## Results for surface energy and mean nearest-neighbour distance of films with (010) faces

The surface energy and mean nearest-neighbour distance of 10 films with (010) faces were calculated with PET-OMat-S by means of UPET 0.3.1. The values are reported in the table below.

| crystal | crystal structure | film | surface energy (J/m²) | mean nearest-neighbour distance (Å) |
|---|---|---|---|---|
| TaNbAl6(010) | C2/m | 5.7 Å | 1.94 | 2.71 |
| WSiGe(010) | Cm | 9.2 Å | 1.71 | 2.57 |
| CuSe2(010) | Pnnm | 6.1 Å | 0.08 | 2.44 |
| TiTa(010) | Cmmm | 11.5 Å | 1.81 | 2.75 |
| W2Si3Ge(010) | Amm2 | 11.5 Å | 1.83 | 2.57 |
| GaAlAs2(010) | Cm | 6.0 Å | 0.67 | 2.47 |
| GaIn3N4(010) | Cm | 7.0 Å | 1.24 | 2.02 |
| ZrTiSi4(010) | Amm2 | 5.4 Å | 1.88 | 2.51 |
| MoSi2C3(010) | Imm2 | 4.8 Å | 1.66 | 1.82 |
| Ta2W3(010) | Fmmm | 4.6 Å | 2.77 | 2.64 |

In general, a larger mean nearest-neighbour distance is accompanied by a higher surface energy, although the relation is not strict. Comparison of CuSe2(010) with MoSi2C3(010) shows a departure from this pattern. The mean nearest-neighbour distance of CuSe2(010) is larger (2.44 Å compared with 1.82 Å), whereas its surface energy is lower (0.08 J/m² compared with 1.66 J/m²). The values of the mean nearest-neighbour distance extend from 1.82 Å, obtained for MoSi2C3(010), up to 2.75 Å, obtained for TiTa(010).